**Calculated change in volume per atom, density of states near the Fermi level and distance to the site's neighbours for point defects in crystals that contain nitrogen**

PBEsol calculations in VASP 6.6.1 gave the change in volume per atom, density of states near the Fermi level and distance to the site's neighbours listed here for 18 point defects in crystals that contain nitrogen.

| crystal | crystal structure | defect | change in volume (%) | DOS within 0.4 eV of the Fermi level (states/eV per atom) | mean distance to neighbours (Å) |
|---|---|---|---|---|---|
| Ti3CrN4 | Pm-3m | 25% Cl | 16.4 | 0.55 | 2.2434 |
| HfTa2Nb3N6 | Amm2 | Pb-doped, cell of 24 atoms | 4.0 | 0.28 | 2.4342 |
| TiTaCN | R3m | 14.3% P | 3.7 | 0.34 | 2.3562 |
| TaNb4N5 | Amm2 | 10% F | 2.2 | 0.19 | 2.3416 |
| WMoN2 | P3m1 | In-doped, cell of 36 atoms | 2.1 | 0.57 | 2.3709 |
| AlGa3PN3 | P3m1 | Hg-doped, cell of 32 atoms | 1.7 | 0.07 | 2.2501 |
| Sc3Te3N | P-62m | S-doped, cell of 28 atoms | 1.7 | 0.27 | 2.3695 |
| HfN | rock salt | 6.25% Sn | 1.7 | 0.30 | 2.2958 |
| ThN | rock salt | Cl-doped, cell of 32 atoms | 1.6 | 0.42 | 2.7144 |
| HfNb5N6 | P-6m2 | 16.7% C | 1.1 | 0.28 | 2.1866 |
| ZrHf2TiN4 | P2/m | 12.5% O | 0.5 | 0.33 | 2.3231 |
| Ti2NbCN2 | Immm | 10% Mo | 0.3 | 0.37 | 2.1702 |
| TaMoN2 | P3m1 | C-doped, cell of 32 atoms | 0.2 | 0.29 | 2.1560 |
| ZrHf5N6 | C2/m | 16.7% O | 0.2 | 0.33 | 2.3184 |
| HfMoN2 | P-6 | 16.7% Zr | 0.2 | 0.20 | 2.1147 |
| In2AsN | P-4m2 | Ge-doped, cell of 32 atoms | 0.1 | 0.24 | 2.5926 |
| ZrHf3Al2N2 | P3m1 | 12.5% Ga | -0.2 | 0.34 | 3.0453 |
| Hf2CN | C2/m | Ta-doped, cell of 32 atoms | -0.6 | 0.23 | 2.2463 |

The density of states near the Fermi level ranged from 0.07 states/eV per atom for Hg-doped AlGa3PN3 to 0.57 states/eV per atom for In-doped WMoN2. In this set, distance to the site's neighbours and density of states near the Fermi level appeared unrelated. Averaged over the 4 crystals that contain titanium, the density of states near the Fermi level was 0.40 states/eV per atom. For the rest it was 0.29 states/eV per atom.